The density of states near the Fermi level, density and mean nearest-neighbour distance of crystals of two elements

This table covers 10 crystals of two elements. Their density of states near the Fermi level, density and mean nearest-neighbour distance were obtained from calculations with PBEsol in ABINIT. Unlike the other columns, the mean atomic mass derives from the formula rather than from the calculations.

```
crystal	structure	DOS within 0.2 eV of the Fermi level (states/eV per atom)	mean atomic mass (u)	density (g/cm³)	mean nearest-neighbour distance (Å)
LiZn	Fd-3m	0.30	36	4.325	2.622
ScCu	CsCl type	0.66	54	5.447	2.780
VGe	P2_13	0.53	62	7.346	2.439
LiCd	Fd-3m	0.33	60	5.492	2.862
CoSe	NiAs type	0.92	69	8.176	2.419
CoSi	zinc blende	0.49	44	4.543	2.178
LiPd	CsCl type	0.34	57	7.397	2.547
HfSi2	fluorite	0.69	78	6.576	2.680
Si7C	R3m	0.09	26	2.474	2.178
AlCo	CsCl type	0.43	43	6.310	2.449
```

The density of states near the Fermi level ranges from 0.09 states/eV per atom for Si7C to 0.92 states/eV per atom for CoSe. Where the mean atomic mass is higher, the density of states near the Fermi level is usually higher too. Take LiCd and CoSi. The mean atomic mass of LiCd is higher, 60 u against 44 u, but its density of states near the Fermi level, 0.33 states/eV per atom, is lower than that of CoSi, 0.49 states/eV per atom. The 3 crystals that contain lithium have a mean density of states near the Fermi level of 0.32 states/eV per atom. For the others, the mean is 0.54 states/eV per atom.